The following table gathers calculated values of the formation energy, volume per atom and density for 12 crystals that contain hafnium. All of them come from r2SCAN+D3(BJ) calculations carried out in GPAW 26.7.0.

```
crystal            formation energy (eV/atom)  volume per atom (Å³)  density (g/cm³)
ZrHfTa2Te8 (P2/m)                      −0.691                 28.60            7.996
HfTe2 (CdI2 type)                      −0.994                 30.57            7.854
HfPtSe3S (P3m1)                        −1.080                 22.82            7.791
HfWSeS3 (P3m1)                         −1.180                 20.52            7.250
Hf2TeSeS2 (P3m1)                       −1.375                 24.90            6.977
ZrHfTeSe3 (P3m1)                       −1.428                 26.59            6.602
Hf2SnS6 (C2/m)                         −1.436                 22.68            5.434
Hf3Se5S (R3)                           −1.619                 24.61            7.215
HfSeS (P3m1)                           −1.728                 23.62            6.785
HfSeS (Cm)                             −1.730                 23.78            6.739
Hf3TiS8 (P2/m)                         −1.814                 21.53            5.397
HfS2 (CdI2 type)                       −1.904                 22.23            6.041
```

The formation energy spans a range from −1.904 eV/atom for HfS2 to −0.691 eV/atom for ZrHfTa2Te8. On the whole, the formation energy is higher in crystals whose density is higher, although not in every case. A counterexample is provided by HfSeS (Cm) and Hf2SnS6. With a density of 6.739 g/cm³, HfSeS (Cm) lies above Hf2SnS6 at 5.434 g/cm³, but its formation energy, at −1.730 eV/atom, is lower than the −1.436 eV/atom found for Hf2SnS6. A useful split is between the 9 crystals that contain sulfur and the others. The mean formation energy is −1.541 eV/atom for the former and −1.038 eV/atom for the latter.